Here we have 17 films with (010) faces. Their ionisation energy, electron affinity and minimum direct gap were computed with HSE06@PBE, using GPAW. The structures used here had already been relaxed with LDA.

```
crystal,crystal structure,film,ionisation energy (eV),electron affinity (eV),minimum direct gap (eV)
Na2SO4(010),Fddd,11.9 Å,7.853,1.488,6.37
ZrHfO4(010),Pc,10.0 Å,8.232,2.899,5.40
LaYO3(010),P2_1/m,5.6 Å,4.929,1.095,4.01
MgZn2S3(010),Cm,11.5 Å,6.769,2.868,3.90
SiO2(010),Cc,12.8 Å,7.659,3.911,3.75
SnSiO4(010),Cmmm,6.4 Å,8.839,5.344,3.54
HfSiO4(010),Cmmm,9.7 Å,8.049,4.976,3.14
Ga3AlN4(010),Cm,4.7 Å,6.300,3.538,2.76
Al2In2As3P(010),Cm,8.2 Å,5.602,3.745,2.16
AlIn2As2P(010),Cm,8.2 Å,5.571,3.639,2.09
K2PtS2(010),Immm,10.3 Å,4.794,3.488,1.94
GaIn2AsP2(010),Imm2,6.1 Å,5.231,4.290,1.48
ZnHg2Te3(010),–,"13 Å, Te at the surface",5.225,3.807,1.42
Ga2InAs3(010),Imm2,18.3 Å,5.199,3.966,1.31
ZnHg2Te2Se(010),–,"13 Å, Se at the surface",5.359,4.230,1.13
Ga2Te3(010),Cc,14.2 Å,5.146,4.193,0.95
LiSbSe2(010),Cm,11.2 Å,4.755,4.307,0.47
```

The minimum direct gap and the ionisation energy tend to go up together: where the minimum direct gap is larger, the ionisation energy is mostly higher as well. The tendency does not hold for LaYO3(010) compared with Al2In2As3P(010). Although the minimum direct gap of LaYO3(010) is larger, at 4.01 eV against 2.16 eV, its ionisation energy of 4.929 eV is lower than the 5.602 eV of Al2In2As3P(010). The largest minimum direct gap in the table belongs to Na2SO4(010) (6.37 eV), the smallest to LiSbSe2(010) (0.47 eV).